### Table of surface energy, electron affinity, minimum direct gap and mean nearest-neighbour distance: films with (110) faces

The table lists surface energy, electron affinity, minimum direct gap and mean nearest-neighbour distance for 13 films with (110) faces. All values were calculated with r2SCAN in VASP.

\begin{tabular}{lrrrrrr}
\hline
crystal & crystal structure & film & surface energy (J/m²) & electron affinity (eV) & minimum direct gap (eV) & mean nearest-neighbour distance (Å) \\
\hline
HgS(110) & zinc blende & 12.5 Å & 0.2 & 5.05 & 0.710 & 2.50 \\
Cs2PtBr6(110) & Fm-3m & 11.7 Å & 0.1 & 5.03 & 1.584 & 2.77 \\
AlP(110) & zinc blende & 13.5 Å & 1.0 & 4.54 & 1.709 & 2.34 \\
AlAs(110) & zinc blende & 10.1 Å & 0.9 & 4.45 & 1.601 & 2.44 \\
TiO2(110) & I4\_1/amd & 4.0 Å & 1.7 & 4.04 & 2.251 & 1.83 \\
CuCl(110) & zinc blende & 9.4 Å & 0.1 & 3.89 & 1.462 & 2.26 \\
GaSb(110) & zinc blende & 4.4 Å & 0.5 & 3.87 & 1.538 & 2.61 \\
SiGeO4(110) & C222\_1 & 14.9 Å & 1.1 & 3.68 & 4.969 & 1.64 \\
Cs2NaInCl6(110) & Fm-3m & 11.1 Å & 0.2 & 3.57 & 3.571 & 2.75 \\
ZnSe(110) & zinc blende & 8.0 Å & 0.4 & 3.56 & 2.427 & 2.40 \\
MgO(110) & rock salt & 8.8 Å & 2.5 & 2.19 & 2.661 & 2.03 \\
ScN(110) & zinc blende & 6.8 Å & 1.7 & 1.87 & 2.093 & 2.04 \\
LiF(110) & rock salt & 4.3 Å & 1.0 & 0.66 & 6.595 & 1.94 \\
\hline
\end{tabular}

Sorting by surface energy brings out an inverse trend. A higher surface energy generally means a smaller mean nearest-neighbour distance. GaSb(110) and CuCl(110) go against this. GaSb(110) has the higher surface energy (0.5 J/m² against 0.1 J/m²), yet its mean nearest-neighbour distance is larger: 2.61 Å against 2.26 Å. 2.77 Å for Cs2PtBr6(110) is the largest mean nearest-neighbour distance listed. The smallest is 1.64 Å, for SiGeO4(110).